For 17 crystals of space group P3m1 that contain oxygen, the table gives effective electron masses. The values come from PBE calculations that I run in Quantum ESPRESSO 7.5. The mean atomic mass is taken from the formula, not from the calculations.

```
crystal       mean atomic mass (u)  electron mass (mₑ)
LaScO3                        46.4                 1.0
La2YAlO6                      49.0                 0.6
MgZn3O4                       35.6                 0.2
ScInO3                        41.6                 0.3
LiYSO                         36.0                 0.8
La2YScO6                      50.8                 1.4
YAlO3                         32.8                 0.4
CsLiSO                        47.0                 0.7
Ba2SrZr2SnO9                  53.8                 0.8
MgZn4CdO6                     41.2                 0.2
CsYWMoO8                      52.5                 1.5
NaLiSO                        19.5                 0.6
Mg2ZnCdO4                     36.3                 0.2
La2LuYO6                      63.8                 1.7
La5ScO9                       58.9                 1.8
LuScO3                        53.6                 1.0
ZrHfSnO6                      53.8                 0.7
```

The effective electron mass and the mean atomic mass mostly go together. A larger effective electron mass usually comes with a higher mean atomic mass. Against this tendency, NaLiSO has a larger effective electron mass than MgZn4CdO6 (0.6 mₑ against 0.2 mₑ) and yet a lower mean atomic mass (19.5 u against 41.2 u). LaScO3 and ZrHfSnO6 break the trend too: LaScO3 has the larger effective electron mass (1.0 mₑ against 0.7 mₑ), yet its mean atomic mass of 46.4 u is lower than the 53.8 u of ZrHfSnO6. The mean effective electron mass is 0.2 mₑ among the crystals that contain magnesium (there are 3) and 0.9 mₑ among the others.